The table lists the Poisson's ratio, maximum zone-centre phonon frequency without LO shift, basal-plane thermal expansion coefficient at 300 K and lattice thermal conductivity at 300 K of 12 crystals of three elements, calculated with PET-OMAD-S in UPET 0.3.1.

| crystal | Poisson's ratio | max. phonon at Γ, no LO shift (cm⁻¹) | basal-plane thermal expansion coefficient at 300 K (×10⁻⁶/K) | lattice thermal conductivity at 300 K (W/(m K)) |
|---|---|---|---|---|
| AlBN2 (P-4m2) | 0.2370 | 922 | 5.5 | 109.81 |
| RbScS2 (R-3m) | 0.2424 | 329 | 14.5 | 4.25 |
| KBiS2 (R-3m) | 0.2453 | 246 | 22.1 | 2.03 |
| SrZn2As2 (P-3m1) | 0.2488 | 196 | 14.5 | 4.50 |
| Al2GaSb3 (P3m1) | 0.2571 | 322 | 4.2 | 32.61 |
| KInSe2 (I4/mcm) | 0.2589 | 228 | 51.8 | 1.65 |
| MgZnO2 (R-3m) | 0.2862 | 535 | 14.7 | 9.95 |
| YPO4 (I4_1/amd) | 0.3015 | 1027 | 4.2 | 15.27 |
| K2PtC2 (P-3m1) | 0.3027 | 1790 | 37.0 | 6.22 |
| YCuO2 (P6_3/mmc) | 0.3071 | 727 | -2.3 | 18.85 |
| AlAgO2 (P6_3/mmc) | 0.3305 | 761 | 9.7 | 39.16 |
| GaCuO2 (R-3m) | 0.3465 | 696 | 10.9 | 16.09 |

- Where the lattice thermal conductivity at 300 K is higher, the basal-plane thermal expansion coefficient at 300 K is usually smaller.
- The tendency does not hold for AlBN2 and YCuO2. Although AlBN2 has the higher lattice thermal conductivity at 300 K, 109.81 W/(m K) compared with 18.85 W/(m K), its basal-plane thermal expansion coefficient at 300 K of 5.5 ×10⁻⁶/K is larger than the -2.3 ×10⁻⁶/K of YCuO2.
- The tendency also fails for AlAgO2 relative to YPO4. With a higher lattice thermal conductivity at 300 K of 39.16 W/(m K) compared with 15.27 W/(m K), AlAgO2 nevertheless shows a larger basal-plane thermal expansion coefficient at 300 K, 9.7 ×10⁻⁶/K against 4.2 ×10⁻⁶/K.